## Calculated outward shift of the neighbours, defect formation energy and maximum shift of a host atom of point defects in crystals that contain oxygen

Calculations with PET-OMat-S in UPET supply the outward shift of the neighbours, defect formation energy and maximum shift of a host atom of 10 point defects in crystals that contain oxygen, and these values make up the table below.

| crystal | crystal structure | defect | mean outward shift of neighbours (Å) | defect formation energy (eV) | max. shift of a host atom (Å) |
|---|---|---|---|---|---|
| MgZnCdO3 | Cm | Mg-on-Zn antisite, +1% biaxial strain in the (11-20) plane, cell of 24 atoms | -0.022 | -2.8 | 0.03 |
| PbGeO3 | R3c | Ge-on-Pb antisite, cell of 30 atoms | -0.020 | 0.7 | 0.21 |
| MgZnO2 | P3m1 | Mg-on-Zn antisite, cell of 36 atoms | -0.018 | -2.4 | 0.04 |
| GaInCu2O4 | P-3m1 | Cu vacancy, cell of 31 atoms | 0.072 | 0.9 | 0.08 |
| CaTi4P6O24 | R-3 | Ti vacancy (site 1 of 2), cell of 34 atoms | 0.098 | 16.5 | 0.27 |
| Li2TaNbO6 | Amm2 | Li vacancy, cell of 29 atoms | 0.154 | 4.5 | 0.27 |
| YTaO4 | P2/c | Y vacancy, cell of 23 atoms | 0.158 | 14.1 | 0.29 |
| GaIn3O6 | R3 | In vacancy (site 3 of 3), cell of 39 atoms | 0.201 | 8.1 | 0.37 |
| In2CuO4 | spinel | In vacancy, cell of 27 atoms | 0.204 | 5.8 | 0.50 |
| Hf2SiSnO8 | I-4m2 | Si vacancy, cell of 47 atoms | 0.341 | 13.4 | 0.45 |

The largest maximum shift of a host atom in the table belongs to the In vacancy in In2CuO4 (0.50 Å), the smallest to the Mg-on-Zn antisite in MgZnCdO3 (0.03 Å). A larger outward shift of the neighbours is generally accompanied by a larger maximum shift of a host atom in this table. The tendency does not hold in every case. Compare the Mg-on-Zn antisite in MgZnO2 and the Ge-on-Pb antisite in PbGeO3: the former has the larger outward shift of the neighbours (-0.018 Å against -0.020 Å), but its maximum shift of a host atom is smaller (0.04 Å against 0.21 Å).